For 6 crystals that contain ruthenium, we calculated the Fermi velocity and density of states near the Fermi level. The calculations used PW91 and were carried out in PySCF. A separate method, r2SCAN, was used to relax the structures first. The mean atomic mass is not a computed result. It follows directly from each formula.

| crystal | structure | mean Fermi velocity (×10⁵ m/s) | DOS within 0.2 eV of the Fermi level (states/eV per atom) | mean atomic mass (u) |
|---|---|---|---|---|
| TaRu | CsCl type | 3.3 | 1.440 | 141.0 |
| TiTaRu2 | P4/mmm | 3.0 | 0.824 | 107.7 |
| NbRu | CsCl type | 3.4 | 1.458 | 97.0 |
| TiNbRu2 | P4/mmm | 3.1 | 0.808 | 85.7 |
| TiAlRu2 | P4/mmm | 3.9 | 0.621 | 69.2 |
| AlRu | CsCl type | 5.9 | 0.743 | 64.0 |

Of all the crystals here, AlRu has the highest Fermi velocity, at 5.9 ×10⁵ m/s. TiTaRu2 has the lowest, at 3.0 ×10⁵ m/s. Look down the table, and a pattern appears. A higher Fermi velocity generally goes with a lower mean atomic mass. The tendency does not hold for TaRu and TiTaRu2. Of the two, TaRu has the higher Fermi velocity, at 3.3 ×10⁵ m/s compared with 3.0 ×10⁵ m/s. But its mean atomic mass of 141.0 u is higher than the 107.7 u of TiTaRu2.